### Computed effective hole mass, mean nearest-neighbour distance, density and minimum direct gap for a set of crystals that contain zinc

In this example, 10 crystals that contain zinc are compared. Their effective hole mass, mean nearest-neighbour distance, density and minimum direct gap were calculated with PBEsol, using VASP.

| crystal | structure | hole mass (mₑ) | mean nearest-neighbour distance (Å) | density (g/cm³) | minimum direct gap (eV) |
|---|---|---|---|---|---|
| Li2TiZnH8 | P-1 | 1.244 | 1.75 | 2.287 | 1.2 |
| ZnH4SeN2 | P2_1 | 0.539 | 1.34 | 3.349 | 2.4 |
| Mg2Zn2SeS3 | R3m | 0.404 | 2.39 | 3.400 | 1.7 |
| Zn3Sb2S2Cl8 | C2/m | 1.481 | 2.46 | 3.756 | 2.8 |
| Mg2Zn3Se4S | R3m | 0.303 | 2.43 | 4.249 | 1.6 |
| MgZn3Se4 | I-42m | 0.279 | 2.46 | 4.774 | 1.5 |
| Zn3BeO4 | P3m1 | 0.702 | 1.84 | 5.265 | 1.2 |
| Zn2Cd4Se5S | P3m1 | 0.225 | 2.51 | 5.431 | 0.6 |
| TiZnIn2N4 | P-6m2 | 1.013 | 2.05 | 6.299 | 0.5 |
| Zn2CdHgTe4 | I-4 | 0.106 | 2.68 | 6.398 | 0.5 |

As a rule, crystals with a larger minimum direct gap are seen to have a lower density, although there are exceptions. Not all crystals follow the trend, as Zn3Sb2S2Cl8 and Li2TiZnH8 show. The minimum direct gap is larger for Zn3Sb2S2Cl8 (2.8 eV versus 1.2 eV), but the density of Zn3Sb2S2Cl8, 3.756 g/cm³, is higher than that of Li2TiZnH8, 2.287 g/cm³.